The table below lists the density, bulk modulus and maximum zone-centre phonon frequency without LO shift of 11 crystals of space group Imm2 that contain tellurium, all calculated with SevenNet-l3i5 in SevenNet.

| crystal | density (g/cm³) | bulk modulus (GPa) | max. phonon at Γ, no LO shift (cm⁻¹) |
|---|---|---|---|
| CrNiTe2 | 7.5 | 74.21 | 209 |
| Zn5TeSe2S2 | 4.8 | 59.07 | 285 |
| Zn7Te2Se2S3 | 4.8 | 57.23 | 292 |
| Zn5TeSe3S | 5.0 | 56.95 | 270 |
| Zn4HgTeSe4 | 5.8 | 50.83 | 201 |
| Cd7Te2Se2S3 | 5.2 | 44.50 | 262 |
| Mg7Te2Se2S3 | 3.0 | 42.82 | 342 |
| Hg3TeSe2 | 7.5 | 39.82 | 158 |
| MgZn2Cd2Te5 | 5.1 | 37.71 | 247 |
| CdHg4Te5 | 7.0 | 33.68 | 135 |
| MoSnTe2S2 | 5.2 | 16.18 | 352 |

Where the density is higher, the maximum zone-centre phonon frequency without LO shift is mostly lower. Not every pair fits. With a density of 5.2 g/cm³, MoSnTe2S2 is ahead of Zn5TeSe2S2 at 4.8 g/cm³, but its maximum zone-centre phonon frequency without LO shift of 352 cm⁻¹ is higher than the 285 cm⁻¹ of Zn5TeSe2S2. Whether all of these crystals can be made is a question such calculations do not answer, and a few exist only on paper.